Below are 13 crystals that contain nickel. For each, Fermi velocity, density of states near the Fermi level and net spin moment per atom were computed with PBEsol in CP2K.

| crystal | structure | mean Fermi velocity (×10⁵ m/s) | DOS within 0.2 eV of the Fermi level (states/eV per atom) | net moment per atom (μB) |
|---|---|---|---|---|
| Fe2Ni | I4/mmm | 3.8 | 0.76 | 1.9 |
| MnNi | CsCl type | 3.7 | 0.73 | 2.2 |
| FeCoNi2 | Pmmm | 3.1 | 0.80 | 1.4 |
| MnNiRuGe | F-43m | 3.1 | 0.68 | 1.1 |
| Fe2NiPt | Pmm2 | 3.0 | 0.87 | 1.6 |
| CdFeNiPb | P4mm | 3.0 | 0.81 | 0.7 |
| Ni2Pt | Immm | 2.8 | 1.43 | 0.6 |
| AlFeCoNi | P4mm | 2.7 | 0.78 | 1.2 |
| Ni2Pd | Immm | 2.6 | 1.57 | 0.6 |
| NiAg | P4/mmm | 2.6 | 1.43 | 0.2 |
| Ni2Pd | P-3m1 | 2.6 | 1.64 | 0.6 |
| Ni2BrN | P-6m2 | 2.2 | 1.03 | 0.0 |
| VNiAs | half-Heusler | 1.5 | 0.90 | 0.6 |

Where the net spin moment per atom is larger, the Fermi velocity is mostly higher too. VNiAs breaks the tendency. With 0.6 μB, its net spin moment per atom is larger than the 0.2 μB of NiAg. Its Fermi velocity of 1.5 ×10⁵ m/s is lower than the 2.6 ×10⁵ m/s of NiAg. The crystals that contain iron, 5 of them, have a mean net spin moment per atom of 1.4 μB. For those that do not, it is 0.7 μB.